Crystals of space group P-6: lattice parameter c, band gap and volume per atom

6 crystals of space group P-6 are listed below with their lattice parameter c, band gap and volume per atom. All values were calculated with WC in Quantum ESPRESSO 7.5. As usual for WC, the calculated band gaps are likely smaller than measured ones.

| crystal | c (Å) | band gap (eV) | volume per atom (Å³) |
|---|---|---|---|
| La2Br3F3 | 4.003 | 3.644 | 21.385 |
| La2Br3Cl3 | 4.385 | 3.641 | 27.934 |
| La2I3Br3 | 4.544 | 2.658 | 33.824 |
| TaVC2 | 5.827 | 0.000 | 10.520 |
| TaNbC2 | 5.996 | 0.000 | 12.016 |
| TaRuC2 | 5.634 | 0.000 | 11.094 |

Where the volume per atom is larger, the band gap is usually larger too. Compare La2I3Br3 and La2Br3F3: volume per atom 33.824 Å³ against 21.385 Å³, band gap 2.658 eV against 3.644 eV. Despite the larger volume per atom, La2I3Br3 has the smaller band gap. TaVC2 sits at the bottom in volume per atom with 10.520 Å³. La2I3Br3 sits at the top with 33.824 Å³. Averaged over the 3 crystals that contain lanthanum, the volume per atom is 27.714 Å³. Averaged over the others, it is 11.210 Å³.